### Point defects in crystals that contain sulfur: change in volume per atom and distance to the site's neighbours

The change in volume per atom and distance to the site's neighbours below were calculated for 16 point defects in crystals that contain sulfur with r2SCAN, using GPAW.

```
crystal  crystal structure                      defect  change in volume (%)  mean distance to neighbours (Å)
SnPb3S4             P4/mmm                      25% Bi                   6.9                             3.08
Pb3TeS2              P-3m1  As-doped, cell of 24 atoms                  -2.6                             3.02
KCrS2                 R-3m                      25% Sr                   0.9                             2.99
PbSnS2              P4/mmm  Bi-doped, cell of 32 atoms                  -0.3                             2.88
Hg3Te2S               P3m1  Cd-doped, cell of 24 atoms                  -0.2                             2.80
HfSnS4                Imma  Bi-doped, cell of 24 atoms                   2.3                             2.72
Zn2BeS3               P3m1                      25% In                   6.7                             2.66
NbPbS2            P6_3/mmc                      25% Se                   2.9                             2.59
CuInS2               I-42d                      25% Cd                   6.4                             2.55
Zn2SeS              P6_3mc  Ga-doped, cell of 32 atoms                   1.4                             2.51
RuGeS               Pmn2_1                      25% Mn                   1.4                             2.44
NaAlTeS               Pmm2  As-doped, cell of 32 atoms                  -1.7                             2.43
SiS2                 I-42d                      25% As                   2.6                             2.36
CuS               P6_3/mmc                    16.7% As                   1.5                             2.33
TaNbS8                P422                    12.5% Se                   2.5                             2.33
Co3S4                Fd-3m                     12.5% P                  -0.1                             2.22
```

The largest distance to the site's neighbours belongs to SnPb3S4 with 25% Bi (3.08 Å), the smallest to Co3S4 with 12.5% P (2.22 Å). Here distance to the site's neighbours says little about change in volume per atom.